Calculated values of the density of states near the Fermi level, defect formation energy and maximum shift of a host atom are presented for 12 copper interstitials. The calculations were carried out with the unnamed plane-wave code at the PBEsol level.

```
crystal,crystal structure,defect,DOS within 0.4 eV of the Fermi level (states/eV per atom),defect formation energy (eV),max. shift of a host atom (Å)
Si5Ge5SnC,Pm,"Cu interstitial, cell of 25 atoms",0.148,0.169,1.48
Cd3Te2Se,C2,"Cu interstitial, cell of 25 atoms",0.153,1.092,1.19
Th2Cu,I4/mcm,"Cu interstitial, cell of 25 atoms",1.108,1.812,0.76
GaIn3Sb2As2,Pm,"Cu interstitial, cell of 33 atoms",0.386,0.466,0.47
BaCuAs,P6_3/mmc,"Cu interstitial, cell of 25 atoms",0.294,1.945,0.46
Cs2HgGeCl6,Amm2,"Cu interstitial, cell of 31 atoms",0.053,1.562,0.42
Ag2Te,P2_1/c,"Cu interstitial, cell of 25 atoms",0.138,0.852,0.29
Y2CS,R-3m,"Cu interstitial, cell of 29 atoms",0.115,2.028,0.23
SnC,R3m,"Cu interstitial, cell of 33 atoms",0.135,2.329,0.12
Al4CuPt,R-3m,"Cu interstitial, cell of 25 atoms",0.321,-0.252,0.08
Cu6SnO8,Fm-3m,"Cu interstitial, cell of 31 atoms",0.483,2.020,0.08
MoO3,ReO3 type,"Cu interstitial, cell of 33 atoms",0.255,0.349,0.04
```

Across the table, the density of states near the Fermi level spans from 0.053 states/eV per atom in the Cu interstitial in Cs2HgGeCl6 up to 1.108 states/eV per atom in the Cu interstitial in Th2Cu. For the crystals listed, knowledge of the density of states near the Fermi level gives little indication of the defect formation energy. The mean density of states near the Fermi level is 0.551 states/eV per atom for the 4 crystals that contain copper and 0.173 states/eV per atom for all others.

Only neutral defects are considered, and their energies correspond to atoms being exchanged with the pure elements.